Below are the density and net spin moment per atom of 17 crystals that contain cobalt. We calculated them with PBE, using GPAW 26.7.0.

| crystal | density (g/cm³) | net moment per atom (μB) |
|---|---|---|
| CoO (R-3m) | 6.7 | 0.00 |
| AlCo (Imma) | 5.9 | 0.03 |
| TiAl2Co (P3m1) | 4.5 | 0.15 |
| Ti2FeCo (Heusler) | 6.7 | 0.23 |
| MnCoAs2 (Pmn2_1) | 7.9 | 0.30 |
| CoCu3 (Cu3Au type) | 8.8 | 0.33 |
| CoAg2Bi (Heusler) | 10.4 | 0.36 |
| Ti2Nb2Co5Ni (P4/mmm) | 7.9 | 0.43 |
| CoRh3 (Cu3Au type) | 11.2 | 0.78 |
| Ga2Fe3Co3C (P4mm) | 8.1 | 0.80 |
| CoNiPdPt (P4mm) | 13.0 | 0.82 |
| CoAg2Ru (Heusler) | 10.1 | 0.85 |
| ZnFeCo2 (P4/mmm) | 8.5 | 1.26 |
| Co4N (Pm-3m) | 8.0 | 1.27 |
| MnCoNiPt (Pmmm) | 12.0 | 1.39 |
| FeCoPt2 (Heusler) | 15.0 | 1.43 |
| Fe3Co (Cmmm) | 8.1 | 2.31 |

Crystals with a higher density tend to have a larger net spin moment per atom as well. The rule is not strict. CoAg2Bi is an exception. Its density is higher than that of Co4N (10.4 g/cm³ against 8.0 g/cm³). Yet its net spin moment per atom is smaller: 0.36 μB against 1.27 μB. A near match in density (7.9 g/cm³ for MnCoAs2, 8.0 g/cm³ for Co4N) does not mean a near match in net spin moment per atom. Here it is 0.30 μB against 1.27 μB.